Calculated volume per atom, density and density of states near the Fermi level of crystals that contain tin

The volume per atom, density and density of states near the Fermi level in this table belong to 14 crystals that contain tin and result from calculations with PBEsol in VASP.

```
crystal	volume per atom (Å³)	density (g/cm³)	DOS within 0.2 eV of the Fermi level (states/eV per atom)
Ni5AuSn2 (Amm2)	13.42	11.3	0.592
Pt3Sn (P6_3/mmc)	16.12	18.1	0.566
HgPt6Sn (R-3m)	16.28	19.0	0.524
Nb3GeSnC3 (Pmm2)	16.46	6.4	0.378
Zn4SnSe4S (C2/m)	19.39	6.2	0.107
InCu2Pd2SnBi2 (P3m1)	20.22	10.2	0.353
MgCdAuSn (F-43m)	20.72	9.1	0.471
Li2CdGe2Sn (R3m)	20.78	5.2	0.172
ZnSnTe2 (R-3m)	26.48	6.9	0.324
AuSn2Pb2 (Ccc2)	26.64	10.6	0.494
GeSn (P-6m2)	28.52	5.6	0.052
SrCaSn2Se6 (Fm-3m)	28.61	4.9	0.486
SnPb (rock salt)	30.13	9.0	0.584
SiSnPb8 (Cm)	37.98	7.9	0.239
```

As the density of states near the Fermi level rises, the density tends to rise too. SrCaSn2Se6 does not fit this tendency: its density of states near the Fermi level is higher than that of SiSnPb8 (0.486 states/eV per atom against 0.239 states/eV per atom), yet its density is lower, 4.9 g/cm³ against 7.9 g/cm³. Of all entries, HgPt6Sn shows the highest density (19.0 g/cm³) and SrCaSn2Se6 the lowest (4.9 g/cm³). Averaged over the 3 crystals that contain germanium, the density comes to 5.7 g/cm³. The other crystals give a mean of 10.3 g/cm³. AuSn2Pb2 and SrCaSn2Se6 have nearly the same density of states near the Fermi level (0.494 states/eV per atom and 0.486 states/eV per atom) but clearly different densities: 10.6 g/cm³ and 4.9 g/cm³.